Calculated quantities: density, formation energy and mean nearest-neighbour distance. Set: 9 crystals that contain silver. Method: r2SCAN. Program: VASP. Unlike the other quantities, the mean atomic mass requires no calculation of the crystal. It is fixed by the formula.

| crystal | structure | density (g/cm³) | mean atomic mass (u) | formation energy (eV/atom) | mean nearest-neighbour distance (Å) |
|---|---|---|---|---|---|
| Ga4In3AgS8 | P4/m | 4.5 | 61.7 | -0.661 | 2.437 |
| Ga3Ag2 | P-3m1 | 7.6 | 85.0 | 0.119 | 2.654 |
| InAg7AuSn | Pm | 10.4 | 118.6 | 0.054 | 2.881 |
| Ag3SCl2 | Immm | 5.8 | 71.1 | -0.394 | 2.631 |
| Ag3PTe4 | I-42m | 5.9 | 108.1 | 0.002 | 2.612 |
| Ag4TeSe | Pc | 8.1 | 106.3 | -0.100 | 2.760 |
| Cu2AgSn | P-6m2 | 8.3 | 88.4 | 0.211 | 2.542 |
| Ti2InAgO6 | I-42m | 6.2 | 41.4 | -2.372 | 2.037 |
| TiCu2AgMo | I4mm | 8.7 | 75.8 | 0.189 | 2.689 |

Of all entries, Cu2AgSn has the highest formation energy, 0.211 eV/atom, and Ti2InAgO6 the lowest, -2.372 eV/atom. The data show a tendency for a higher formation energy to go with a higher density. Ag3SCl2 and Ti2InAgO6 deviate from this tendency. Ag3SCl2 has the higher formation energy of the two (-0.394 eV/atom against -2.372 eV/atom), yet its density is lower than that of Ti2InAgO6 (5.8 g/cm³ against 6.2 g/cm³). Splitting the table into the 3 crystals that contain indium and the remainder gives mean formation energies of -0.993 eV/atom and 0.004 eV/atom, respectively.